Using rev-vdW-DF2 in CP2K, we computed the density of states near the Fermi level and Fermi velocity of 10 crystals of three elements. The table summarizes what came out. Before these calculations, all structures had been relaxed with PBE. Note for newcomers: the mean atomic mass column comes from the chemical formula, not from the calculations.

```json
[
  {"crystal": "TiNbP2 (Imm2)", "mean atomic mass (u)": 51, "DOS within 0.2 eV of the Fermi level (states/eV per atom)": 0.960, "mean Fermi velocity (×10⁵ m/s)": 2.070},
  {"crystal": "Ti2BrN (Pmm2)", "mean atomic mass (u)": 47, "DOS within 0.2 eV of the Fermi level (states/eV per atom)": 0.581, "mean Fermi velocity (×10⁵ m/s)": 2.214},
  {"crystal": "TaNbN2 (P3m1)", "mean atomic mass (u)": 75, "DOS within 0.2 eV of the Fermi level (states/eV per atom)": 0.249, "mean Fermi velocity (×10⁵ m/s)": 3.270},
  {"crystal": "TiTaSi2 (R-3m)", "mean atomic mass (u)": 71, "DOS within 0.2 eV of the Fermi level (states/eV per atom)": 0.618, "mean Fermi velocity (×10⁵ m/s)": 4.017},
  {"crystal": "WMoN2 (Imm2)", "mean atomic mass (u)": 77, "DOS within 0.2 eV of the Fermi level (states/eV per atom)": 0.529, "mean Fermi velocity (×10⁵ m/s)": 5.814},
  {"crystal": "HfTaC2 (R-3m)", "mean atomic mass (u)": 96, "DOS within 0.2 eV of the Fermi level (states/eV per atom)": 0.280, "mean Fermi velocity (×10⁵ m/s)": 7.475},
  {"crystal": "AlInBi2 (R-3m)", "mean atomic mass (u)": 140, "DOS within 0.2 eV of the Fermi level (states/eV per atom)": 0.606, "mean Fermi velocity (×10⁵ m/s)": 8.408},
  {"crystal": "LiGa2Pd (Heusler)", "mean atomic mass (u)": 63, "DOS within 0.2 eV of the Fermi level (states/eV per atom)": 0.272, "mean Fermi velocity (×10⁵ m/s)": 9.967},
  {"crystal": "SiBC (P-6m2)", "mean atomic mass (u)": 17, "DOS within 0.2 eV of the Fermi level (states/eV per atom)": 0.208, "mean Fermi velocity (×10⁵ m/s)": 12.778},
  {"crystal": "MgAlAg2 (Heusler)", "mean atomic mass (u)": 67, "DOS within 0.2 eV of the Fermi level (states/eV per atom)": 0.211, "mean Fermi velocity (×10⁵ m/s)": 13.257}
]
```

- Of the crystals listed, MgAlAg2 has the highest Fermi velocity (13.257 ×10⁵ m/s) and TiNbP2 has the lowest Fermi velocity (2.070 ×10⁵ m/s).
- Sorting by density of states near the Fermi level and by Fermi velocity gives broadly opposite orders, since crystals with a higher density of states near the Fermi level tend to have a lower Fermi velocity.
- When AlInBi2 and TaNbN2 are compared, the tendency is reversed: AlInBi2 has the higher density of states near the Fermi level, 0.606 states/eV per atom against 0.249 states/eV per atom, yet its Fermi velocity is higher, 8.408 ×10⁵ m/s against 3.270 ×10⁵ m/s.
- TiTaSi2 and Ti2BrN form a further exception. TiTaSi2 has 0.618 states/eV per atom for its density of states near the Fermi level and Ti2BrN has 0.581 states/eV per atom, so the density of states near the Fermi level of TiTaSi2 is higher. Even so, TiTaSi2 has a Fermi velocity of 4.017 ×10⁵ m/s, which is higher than the 2.214 ×10⁵ m/s of Ti2BrN.
- Splitting the table by whether the crystals contain titanium gives a mean Fermi velocity of 2.767 ×10⁵ m/s for those 3 crystals and 8.710 ×10⁵ m/s for the rest.